Computed minimum optical phonon frequency and volume per atom for crystals of space group C2/m that contain copper

I calculated the minimum optical phonon frequency and volume per atom of 12 crystals of space group C2/m that contain copper with EAM in LAMMPS 22 Jul 2025 and list the results in the table below. The column of mean atomic masses reflects only the composition given by each formula, not the calculations.

| crystal | min. optical phonon at Γ (cm⁻¹) | mean atomic mass (u) | volume per atom (Å³) |
|---|---|---|---|
| Co2Ni3Cu | 160.3 | 59.58 | 11.12 |
| CoNiCu | 108.5 | 60.39 | 11.26 |
| Co3Cu | 126.1 | 60.09 | 11.30 |
| CoCu4 | 125.6 | 62.62 | 11.70 |
| NiCu4 | 125.8 | 62.58 | 11.72 |
| AlCu5 | 93.7 | 57.45 | 12.11 |
| Co2Cu4Ag | 80.0 | 68.56 | 12.65 |
| Cu2AgPt | 84.2 | 107.51 | 13.66 |
| Al2Cu2Pt | 109.7 | 75.23 | 13.81 |
| CuAu2Pt3 | 64.2 | 173.79 | 14.91 |
| Al2CuAg2 | 106.7 | 66.65 | 15.94 |
| CuAu7 | 26.1 | 180.29 | 16.01 |

Co2Ni3Cu shows the highest minimum optical phonon frequency in the table, 160.3 cm⁻¹, while CuAu7 shows the lowest, 26.1 cm⁻¹. I observe a tendency for the volume per atom to decrease as the minimum optical phonon frequency increases, with some exceptions. Compare NiCu4 and CoNiCu. The minimum optical phonon frequency of NiCu4 is higher (125.8 cm⁻¹ against 108.5 cm⁻¹), but its volume per atom is larger (11.72 Å³ against 11.26 Å³), contrary to the tendency. Averaged over the 3 crystals that contain nickel, the minimum optical phonon frequency is 131.5 cm⁻¹. The remaining crystals average 90.7 cm⁻¹.